Point defects in crystals that contain silicon: change in volume per atom and distance to the site's neighbours

Here we collect calculated values of the change in volume per atom and distance to the site's neighbours for 11 point defects in crystals that contain silicon. Every value comes from LDA calculations run in CP2K.

| crystal | crystal structure | defect | change in volume (%) | mean distance to neighbours (Å) |
|---|---|---|---|---|
| Si2GeSnC2 | P3m1 | B-doped, cell of 24 atoms | 1.3 | 2.107 |
| Si3Sn5 | Cm | 5% C | -4.5 | 2.266 |
| Si3Ge | P-6m2 | 4.17% P | -0.3 | 2.363 |
| Si | Cmcm | Mo-doped, cell of 36 atoms | 0.9 | 2.403 |
| Si4Ge5Sn | R3m | Al-doped, cell of 40 atoms | 0.4 | 2.414 |
| CoNiSi4 | R-3m | 6.25% As | 1.5 | 2.540 |
| Si3Sn2Pb3 | P3m1 | 16.7% P | 0.6 | 2.582 |
| Si2Sn | P3m1 | 12.5% Al | 1.3 | 2.593 |
| Si2Ge | Cm | 12.5% Mg | 4.8 | 2.614 |
| Si11Ge3 | Cm | Bi-doped, cell of 28 atoms | 2.0 | 2.641 |
| TiMoSi2 | Pmn2_1 | 25% Zr | 2.7 | 2.670 |

As a general trend, a crystal with a larger change in volume per atom tends to have a larger distance to the site's neighbours too. The trend does not hold for B-doped Si2GeSnC2 and Al-doped Si4Ge5Sn. Although the change in volume per atom of B-doped Si2GeSnC2 is larger (1.3 % against 0.4 %), its distance to the site's neighbours of 2.107 Å is smaller than the 2.414 Å of Al-doped Si4Ge5Sn. The largest change in volume per atom in the table belongs to Si2Ge with 12.5% Mg, at 4.8 %, and the smallest to Si3Sn5 with 5% C, at -4.5 %. Of the crystals in the table, 5 contain tin. Their change in volume per atom averages -0.2 %, against 1.9 % for the others.